Logged here are 15 point defects in crystals that contain molybdenum with their density of states near the Fermi level and defect formation energy, computed at the PBEsol level using Quantum ESPRESSO.

| crystal | crystal structure | defect | DOS within 0.4 eV of the Fermi level (states/eV per atom) | defect formation energy (eV) |
|---|---|---|---|---|
| WMo3N4 | P-3m1 | Mo-on-W antisite, cell of 32 atoms | 0.42 | -0.578 |
| CrMoC2 | P6_3/mmc | Mo-on-Cr antisite, cell of 32 atoms | 0.37 | -0.008 |
| HfMoN2 | P-6m2 | Mo vacancy, cell of 31 atoms | 0.45 | 0.177 |
| WMoN2 | P-6m2 | W-on-Mo antisite, cell of 36 atoms | 0.53 | 0.509 |
| ZrMo2 | I4_1/amd | Zr-on-Mo antisite, −0.8% biaxial strain in the (001) plane, cell of 24 atoms | 0.69 | 0.517 |
| Al12Mo | Im-3 | Mo-on-Al antisite, cell of 26 atoms | 0.40 | 0.545 |
| TaMoN2 | P-6m2 | Mo-on-Ta antisite, cell of 36 atoms | 0.44 | 1.231 |
| Zn7Mo | Fm-3m | Mo vacancy, cell of 31 atoms | 0.41 | 2.221 |
| MoB2 | R-3m | Mo vacancy, cell of 23 atoms | 0.29 | 2.338 |
| Cr3MoB4 | Amm2 | Cr vacancy (site 1 of 2), cell of 23 atoms | 0.57 | 2.526 |
| CoMo15 | Pm-3m | Mo vacancy (site 2 of 4), cell of 31 atoms | 0.85 | 3.108 |
| YNbMo4 | F-43m | Mo vacancy, cell of 23 atoms | 0.87 | 3.123 |
| WMoAsP3 | Cm | Mo vacancy, cell of 35 atoms | 0.25 | 3.297 |
| MoSi2 | I4/mmm | C interstitial, cell of 28 atoms | 0.18 | 4.241 |
| TiMoC | P3m1 | Ti interstitial, cell of 28 atoms | 0.52 | 5.117 |

The highest density of states near the Fermi level in the table belongs to the Mo vacancy in YNbMo4 (0.87 states/eV per atom), and the lowest to the C interstitial in MoSi2 (0.18 states/eV per atom). In this table there is no clear relation between defect formation energy and density of states near the Fermi level. The defects are neutral, and their energies are for atoms exchanged with the pure elements.